Calculated minimum direct gaps of crystals of space group Pmm2

For 9 crystals of space group Pmm2, the minimum direct gaps given below were obtained from TASK calculations performed with GPAW. Prior to these calculations, the geometries were relaxed with PBEsol. The values of the mean atomic mass derive from the formula of each crystal, not from the calculations.

| crystal | mean atomic mass (u) | minimum direct gap (eV) |
|---|---|---|
| Sr2ZrTiO6 | 41.03 | 3.79 |
| BaSrHfTiO6 | 54.73 | 3.57 |
| Ba3SrSn4O12 | 58.32 | 2.63 |
| Ba3CdSn4O12 | 59.56 | 2.52 |
| AlGaAsP | 50.65 | 2.39 |
| MgHgTeSe | 107.87 | 1.56 |
| SrCdAsBr | 88.71 | 1.35 |
| ZnHgTeSe | 118.14 | 0.84 |
| CdHgTeSe | 129.89 | 0.73 |

The minimum direct gap is largest for Sr2ZrTiO6 (3.79 eV) and smallest for CdHgTeSe (0.73 eV). The mean atomic mass tends to be lower where the minimum direct gap is larger, although the trend is not strict. An exception is Ba3SrSn4O12: its minimum direct gap (2.63 eV) is larger than that of AlGaAsP (2.39 eV), yet its mean atomic mass (58.32 u) is higher than that of AlGaAsP (50.65 u). For the 4 crystals that contain oxygen, the mean minimum direct gap amounts to 3.13 eV. The remaining crystals average 1.37 eV.

Whether each of these crystals can actually be prepared lies outside the scope of such calculations, and several of them are known only as hypothetical structures.